For 11 films that contain silver, the work function and mean nearest-neighbour distance listed here were obtained from calculations with PBE, carried out in VASP.

```
crystal,crystal structure,film,work function (eV),mean nearest-neighbour distance (Å)
CaAg(010),Cmcm,22.8 Å,2.7,3.031
CdAg2(010),Immm,8.3 Å,4.1,2.938
InAg3(100),C2/m,15.1 Å,4.2,2.922
AgAu5(100),–,"14 Å, Au at the surface",5.1,2.910
Ag3Pd(111),Cu3Au type,11.8 Å,4.6,2.862
AgAu3Pd2(100),–,"14 Å, Pd at the surface",5.2,2.846
AgAu(11-20),WC type,7.3 Å,4.7,2.812
NbAg(110),–,"9 Å, Ag at the surface",4.2,2.803
LiGaAg2(110),Heusler,4.5 Å,3.8,2.740
LiAg(10-10),R-3m,5.1 Å,3.5,2.716
Al3Ag2(001),C2/m,5.0 Å,4.2,2.680
```

The values of work function lie between 2.7 eV, found for CaAg(010), and 5.2 eV, found for AgAu3Pd2(100). Comparison of the work function with the mean nearest-neighbour distance reveals no consistent tendency in either direction.